Computed volume per atom and maximum atomic spin moment for crystals of space group P1

We calculated the volume per atom and maximum atomic spin moment of 9 crystals of space group P1 with PBE+U, using VASP, and collected the results in this table. The mean atomic mass is taken from the formula rather than from the calculations.

\begin{tabular}{lrrr}
\hline
crystal & volume per atom (Å³) & mean atomic mass (u) & max. spin moment of an atom (μB) \\
\hline
Cr2Tl2As2O7 & 20.54 & 59.6 & 3.0 \\
Cs4SrCo3F12 & 18.79 & 51.2 & 2.8 \\
LuFeMo2O8 & 12.19 & 45.9 & 3.8 \\
Sr5Cr4MoO15 & 12.10 & 39.3 & 2.8 \\
Nb2Zn2Cr2O9 & 11.93 & 37.6 & 3.7 \\
CrGa3Ni2O8 & 10.81 & 36.2 & 3.0 \\
Ti2ZnCoO6 & 10.63 & 31.6 & 2.7 \\
Sr3FeSi5O14 & 12.93 & 29.7 & 3.8 \\
Ca2Al2FeO6 & 12.94 & 26.0 & 3.6 \\
\hline
\end{tabular}

There is no clear connection between the volume per atom and the maximum atomic spin moment for these crystals. On average, the maximum atomic spin moment is 3.7 μB for the 3 crystals that contain iron and 3.0 μB for the rest. The volume per atom hardly tells Sr5Cr4MoO15 and Nb2Zn2Cr2O9 apart (12.10 Å³ against 11.93 Å³). The maximum atomic spin moment does, with 2.8 μB against 3.7 μB.